### Band gaps in a set of crystals that contain fluorine

This table covers band gaps for 9 crystals that contain fluorine. The numbers come from calculations. They were run in FLEUR MaX-R8.1 with LDA. The geometries were not relaxed in this step. They had been relaxed with PBE before. The mean atomic mass comes straight from the chemical formula. It is not part of the calculations.

```
crystal     structure  band gap (eV)  mean atomic mass (u)
ScHF     half-Heusler          0.000                  21.7
YHF      half-Heusler          0.000                  36.3
LiAg5F6         P-3m1          0.000                  55.0
InHF2          P4/mmm          0.590                  38.5
AgAuF4         I4/mcm          1.020                  63.5
RbF          P6_3/mmc          4.634                  52.2
BaClF          P4/nmm          5.153                  63.9
CaClF        P6_3/mmc          5.209                  31.5
RbF         CsCl type          5.537                  52.2
```

A similar mean atomic mass does not mean a similar band gap. AgAuF4 has 63.5 u and BaClF has 63.9 u. Yet their band gap values are 1.020 eV and 5.153 eV. Sort the crystals by mean atomic mass. The band gap then shows no clear order.